In Quantum ESPRESSO, we ran r2SCAN calculations on 8 crystals of space group P-6m2. The table holds the resulting Fermi velocity and density of states near the Fermi level. The crystal structures were relaxed beforehand with PBEsol, a different method from the one used for these calculations. The mean atomic mass follows from the formula of each crystal, so it is not a calculated result.

| crystal | mean atomic mass (u) | mean Fermi velocity (×10⁵ m/s) | DOS within 0.2 eV of the Fermi level (states/eV per atom) |
|---|---|---|---|
| NbMoN2 | 54.2 | 3.982 | 0.463 |
| HfNbN2 | 74.9 | 4.689 | 0.337 |
| ZrMoN2 | 53.8 | 2.742 | 0.428 |
| Mn3N | 44.7 | 3.512 | 0.642 |
| Cd3N | 87.8 | 5.064 | 0.512 |
| V3N | 41.7 | 2.311 | 1.042 |
| Be3Al | 13.5 | 8.550 | 0.304 |
| Fe3N | 45.4 | 2.041 | 0.787 |

- The highest Fermi velocity in the table belongs to Be3Al and the lowest Fermi velocity to Fe3N.
- In most cases, the crystals whose density of states near the Fermi level is higher are those whose Fermi velocity is lower.
- One exception is Cd3N, whose density of states near the Fermi level of 0.512 states/eV per atom is higher than the 0.428 states/eV per atom of ZrMoN2, whilst its Fermi velocity, 5.064 ×10⁵ m/s, is higher than 2.742 ×10⁵ m/s.